### Crystals of space group I-4m2: calculated effective hole mass and band gap

The table lists the effective hole mass and band gap of 12 crystals of space group I-4m2, calculated with PBE in SIESTA. Before these calculations, all structures had been relaxed with PBEsol. The column for mean atomic mass is derived from the formula alone.

| crystal | mean atomic mass (u) | hole mass (mₑ) | band gap (eV) |
|---|---|---|---|
| Si2Ge3Sn | 65.46 | 0.08 | 0.3 |
| Si9Ge | 32.54 | 0.21 | 0.5 |
| YTaSi2O8 | 37.83 | 2.44 | 3.4 |
| AlB2PN2 | 17.93 | 0.38 | 1.0 |
| ZrHfGe2O8 | 45.25 | 2.31 | 4.2 |
| ZrTi2GeO8 | 32.30 | 1.77 | 1.7 |
| LaTaSiGeO8 | 45.71 | 1.24 | 3.1 |
| YSc2AlN4 | 32.73 | 0.33 | 0.4 |
| YSc2GaN4 | 38.07 | 0.30 | 0.6 |
| TiSi2C3 | 23.34 | 0.72 | 0.8 |
| MgCd4Te5 | 111.19 | 0.22 | 1.2 |
| YSc2InN4 | 43.71 | 0.33 | 0.7 |

Most crystals with a larger band gap also show a larger effective hole mass, although the pattern is not strict. Compare MgCd4Te5 and YSc2AlN4: the band gap is 1.2 eV for MgCd4Te5 and 0.4 eV for YSc2AlN4, yet the effective hole mass of MgCd4Te5, 0.22 mₑ, is smaller than that of YSc2AlN4, 0.33 mₑ. Of all entries, ZrHfGe2O8 has the largest band gap, 4.2 eV, and Si2Ge3Sn the smallest, 0.3 eV.